### Table of minimum direct gap and effective electron mass for crystals of four elements

I ran r2SCAN calculations in VASP on 10 crystals of four elements to get their minimum direct gap and effective electron mass. The table gives the results. The crystal structures were relaxed beforehand with PBEsol, not with the method used here. Unlike the other columns, the mean atomic mass needs no calculation, since the formula fixes it.

```
crystal                 mean atomic mass (u)  minimum direct gap (eV)  electron mass (mₑ)
Mn3CrAgO8 (C2/m)                          35                     0.78                 1.1
Cs2TiAg2Te4 (P4_2/mcm)                   116                     1.44                 0.9
MgScSe2I (P2/m)                           71                     1.63                 0.9
BaSrZr2O6 (I-42m)                         50                     4.13                 0.7
Na2La2Ti3O10 (I4/mmm)                     37                     2.67                 0.6
BaSrHf2O6 (Cmmm)                          68                     4.41                 0.5
CdGeH2O4 (Pm)                             31                     2.10                 0.3
Mg6TeSe2S3 (Cm)                           44                     2.68                 0.3
MgZn2Se2S (Cmc2_1)                        58                     2.70                 0.2
AlAuTeS (I2_12_12_1)                      96                     0.70                 0.1
```

I see no clear relation between the effective electron mass and the minimum direct gap in this table. The minimum direct gap ranges from 0.70 eV for AlAuTeS to 4.41 eV for BaSrHf2O6.